For 13 sheets that contain phosphorus we calculated the ionisation energy, electron affinity, minimum direct gap and energy above the bulk with PBE+D3(BJ) in VASP 6.6.1, and the results are in the table below.

| crystal | form | ionisation energy (eV) | electron affinity (eV) | minimum direct gap (eV) | energy above the bulk (J/m²) |
|---|---|---|---|---|---|
| Bi2PICl2 | single layer | 5.11 | 3.880 | 1.32 | 0.312 |
| NbInP2Br2 | single layer | 5.80 | 5.375 | 0.74 | 0.335 |
| AsP | single layer | 4.55 | 3.916 | 0.75 | 0.612 |
| GeP | single layer | 5.59 | 3.938 | 1.75 | 0.508 |
| SiGe5P6 | single layer | 5.64 | 3.977 | 1.80 | 0.462 |
| AlB3P2N2 | single layer | 5.30 | 3.651 | 2.31 | 0.378 |
| ZnCdP2S6 | single layer | 6.13 | 3.916 | 2.57 | 0.305 |
| SbPO4 | single layer | 6.68 | 2.322 | 4.45 | 0.551 |
| ZnPS3 | single layer | 6.01 | 3.733 | 2.57 | 0.321 |
| AsPS3 | 4 layers | 5.63 | 3.908 | 2.06 | 0.372 |
| InCuP2Se6 | 2 layers | 5.65 | 4.838 | 0.81 | 0.292 |
| Ge2AsP | single layer | 5.38 | 3.828 | 1.61 | 0.472 |
| SiGeP2 | 2 layers | 5.05 | 4.060 | 1.03 | 0.446 |

SbPO4 comes out with the largest minimum direct gap, at 4.45 eV, while NbInP2Br2 has the smallest minimum direct gap, at 0.74 eV. There is a rough trend that the electron affinity is smaller where the minimum direct gap is larger. The trend breaks for ZnCdP2S6 and Ge2AsP. ZnCdP2S6 has a minimum direct gap of 2.57 eV and Ge2AsP one of 1.61 eV, yet the electron affinity is 3.916 eV for ZnCdP2S6 and 3.828 eV for Ge2AsP, so larger for ZnCdP2S6. We see this again for SiGe5P6 compared with Bi2PICl2: the minimum direct gap is 1.80 eV for SiGe5P6 and 1.32 eV for Bi2PICl2, so SiGe5P6 has the larger minimum direct gap, but the electron affinity of SiGe5P6 is larger at 3.977 eV versus 3.880 eV.